Band gap, electron affinity and ionisation energy of sheets that contain tellurium

Calculations with PBEsol+D3(BJ) in SIESTA gave the band gap, electron affinity and ionisation energy of 8 sheets that contain tellurium, which are listed in the table. All crystal structures came from an earlier relaxation with PBE+D3(BJ).

| crystal | form | band gap (eV) | electron affinity (eV) | ionisation energy (eV) |
|---|---|---|---|---|
| BiSbTeSe2 | 3 layers | 0.5 | 4.9 | 5.4 |
| BiSb3Te4Se2 | 2 layers | 0.4 | 4.5 | 4.9 |
| Bi2Te2S | single layer | 1.0 | 4.5 | 5.5 |
| BiSbTe2Se | single layer | 0.9 | 4.5 | 5.4 |
| Sb2Te2Se | 3 layers | 0.3 | 4.4 | 4.7 |
| BiSb5Te9 | 2 layers | 0.4 | 4.3 | 4.8 |
| In8Te2Se5S | single layer | 1.6 | 4.3 | 5.9 |
| BiSbTe3 | parallel, Te over Te | 0.6 | 4.2 | 4.9 |

At the two ends of the range of band gap stood In8Te2Se5S with 1.6 eV and Sb2Te2Se with 0.3 eV. Where the band gap was larger, the ionisation energy was mostly higher too. Not every pair followed it. BiSbTe3 had a larger band gap than BiSbTeSe2 (0.6 eV against 0.5 eV), but an ionisation energy of 4.9 eV, which was lower than the 5.4 eV of BiSbTeSe2.